## Films with (110) faces that contain lithium: surface energy and mean nearest-neighbour distance

MACE calculations with MACE-MPA-0 gave the surface energy and mean nearest-neighbour distance of the 15 films with (110) faces that contain lithium in the table.

```json
[
  {"crystal": "LiPS3(110)", "crystal structure": "C2/m", "film": "22.5 Å", "surface energy (J/m²)": 0.03, "mean nearest-neighbour distance (Å)": 2.1357},
  {"crystal": "Li2BrCl(110)", "crystal structure": "P4/mmm", "film": "5.3 Å", "surface energy (J/m²)": 0.11, "mean nearest-neighbour distance (Å)": 2.5408},
  {"crystal": "LiInSe2(110)", "crystal structure": "I-42d", "film": "4.2 Å", "surface energy (J/m²)": 0.27, "mean nearest-neighbour distance (Å)": 2.5905},
  {"crystal": "LiGaSe2(110)", "crystal structure": "I-42d", "film": "10.4 Å", "surface energy (J/m²)": 0.38, "mean nearest-neighbour distance (Å)": 2.4277},
  {"crystal": "LiInSn(110)", "crystal structure": "half-Heusler", "film": "9.4 Å", "surface energy (J/m²)": 0.42, "mean nearest-neighbour distance (Å)": 2.9248},
  {"crystal": "Li2S(110)", "crystal structure": "antifluorite", "film": "12.0 Å", "surface energy (J/m²)": 0.49, "mean nearest-neighbour distance (Å)": 2.4334},
  {"crystal": "Li(110)", "crystal structure": "fcc", "film": "6.1 Å", "surface energy (J/m²)": 0.51, "mean nearest-neighbour distance (Å)": 2.9018},
  {"crystal": "Li3Sb(110)", "crystal structure": "Fm-3m", "film": "4.6 Å", "surface energy (J/m²)": 0.51, "mean nearest-neighbour distance (Å)": 2.6995},
  {"crystal": "Li3In(110)", "crystal structure": "Fm-3m", "film": "4.7 Å", "surface energy (J/m²)": 0.53, "mean nearest-neighbour distance (Å)": 2.8754},
  {"crystal": "LiAg2Ge(110)", "crystal structure": "Heusler", "film": "4.5 Å", "surface energy (J/m²)": 0.61, "mean nearest-neighbour distance (Å)": 2.7407},
  {"crystal": "LiGd(110)", "crystal structure": "CsCl type", "film": "5.2 Å", "surface energy (J/m²)": 0.74, "mean nearest-neighbour distance (Å)": 3.2571},
  {"crystal": "LiGa2Ru(110)", "crystal structure": "Heusler", "film": "4.3 Å", "surface energy (J/m²)": 0.92, "mean nearest-neighbour distance (Å)": 2.5616},
  {"crystal": "Li2GaRh(110)", "crystal structure": "F-43m", "film": "6.3 Å", "surface energy (J/m²)": 0.95, "mean nearest-neighbour distance (Å)": 2.5312},
  {"crystal": "LiSc2Pt(110)", "crystal structure": "Heusler", "film": "4.7 Å", "surface energy (J/m²)": 0.98, "mean nearest-neighbour distance (Å)": 2.6875},
  {"crystal": "LiZnFe2As2(110)", "crystal structure": "Pmma", "film": "5.8 Å", "surface energy (J/m²)": 0.98, "mean nearest-neighbour distance (Å)": 2.4252}
]
```

No consistent trend links mean nearest-neighbour distance and surface energy in these data.